Computed density of states near the Fermi level and work function of films with (110) faces

Calculations with PBE, performed in GPAW, yield the density of states near the Fermi level and work function of the 13 films with (110) faces listed below. The structures used here are those obtained earlier by relaxation with PBEsol.

```
crystal,crystal structure,film,DOS within 0.2 eV of the Fermi level (states/eV per atom),work function (eV)
LaMgAg2(110),–,"10 Å, La at the surface",0.80,2.7
AlCo(110),CsCl type,10.0 Å,0.59,4.9
AgSe(110),zinc blende,8.3 Å,0.90,5.6
GaInPt(110),half-Heusler,10.9 Å,0.45,4.4
NbC(110),–,"13 Å, Nb at the surface",0.45,3.9
PdRh(110),P4/mmm,11.5 Å,1.87,5.1
HfOs(110),CsCl type,9.1 Å,0.63,4.5
Li2AlAg(110),F-43m,6.6 Å,0.42,3.7
Ti(110),fcc,5.7 Å,1.80,3.3
Ti2N(110),I4_1/amd,7.3 Å,0.89,3.3
NiPtSi2(110),P4mm,9.2 Å,0.23,4.8
Li2GaIr(110),F-43m,4.2 Å,0.40,3.4
HfCu(110),CsCl type,6.8 Å,1.36,4.0
```

The largest work function in the table belongs to AgSe(110), with 5.6 eV, and the smallest to LaMgAg2(110), with 2.7 eV. A relation between the work function and the density of states near the Fermi level is not apparent from these data.